Maximum atomic spin moments of crystals that contain germanium

Below are maximum atomic spin moments of 8 crystals that contain germanium. We calculated them with VASP 6.6.1 at the PBE level. The geometries come from an earlier relaxation with PBEsol. Note on the mass column: these values come from the formulas, not from the calculations.

```
crystal,max. spin moment of an atom (μB),mean atomic mass (u)
LuCrGe2 (Cmcm),1.894,93.1
Co5PdSiGe2 (Amm2),1.028,63.8
Fe4Ge7Sn (Amm2),1.275,70.9
Co5PdSi5Ge (Pmm2),0.508,51.2
LaFePdGe2 (F222),2.163,89.3
Mn3Ge (Cu3Au type),1.685,59.4
FeGe2 (I4/mcm),1.303,67.0
Co2Ge (Pnma),0.594,63.5
```

Where the mean atomic mass is higher, the maximum atomic spin moment is usually larger too. An example against the trend: Co5PdSiGe2 has a mean atomic mass of 63.8 u, Mn3Ge one of 59.4 u. The maximum atomic spin moment of Co5PdSiGe2 is 1.028 μB, which is smaller than 1.685 μB for Mn3Ge. Among the entries, 3 contain cobalt. Their maximum atomic spin moment averages 0.710 μB, while the other crystals average 1.664 μB.